The electron affinity, band gap and ionisation energy listed here for 15 films with (110) faces are calculated values (HSE06, the unnamed code). All crystal structures had been relaxed with r2SCAN before these calculations.

```
crystal	crystal structure	film	electron affinity (eV)	band gap (eV)	ionisation energy (eV)
Na3Bi(110)	Fm-3m	10.8 Å	3.098	0.2	3.32
BiAsSe(110)	Pnma	7.0 Å	4.221	0.7	4.95
Hf2InPt2Sb(110)	I-42d	4.5 Å	3.836	0.3	4.12
Ba2FeBiO6(110)	Fm-3m	8.7 Å	3.958	1.8	5.76
LaNiBi(110)	half-Heusler	11.7 Å	3.091	0.4	3.51
Ti2GaPt2Sb(110)	I-42d	10.7 Å	4.065	0.2	4.30
HfO2(110)	P4_2/mnm	6.9 Å	2.944	5.6	8.53
LuVO4(110)	I4_1/amd	10.0 Å	4.440	4.2	8.68
AlN(110)	zinc blende	18.6 Å	2.329	4.0	6.37
TaCrO4(110)	I4_1md	4.6 Å	4.208	3.6	7.84
TiNiGe(110)	half-Heusler	11.9 Å	3.782	0.5	4.32
Mg2Ge(110)	antifluorite	6.7 Å	4.017	0.2	4.21
BeSnSb2(110)	I-42d	10.7 Å	4.438	0.4	4.89
ZrTiO4(110)	C2/m	11.0 Å	3.192	4.9	8.07
BaSrSi4(110)	C222_1	20.0 Å	3.150	0.3	3.43
```

A plot of electron affinity against ionisation energy for these crystals would show scatter rather than a trend. HfO2(110) and LuVO4(110) have nearly the same ionisation energy (8.53 eV and 8.68 eV) but clearly different electron affinities (2.944 eV and 4.440 eV). If the table is split, the 3 crystals that contain antimony come to a mean electron affinity of 4.113 eV, the rest to 3.536 eV. Of all entries, LuVO4(110) reaches the largest electron affinity, 4.440 eV, while AlN(110) has the smallest electron affinity, 2.329 eV.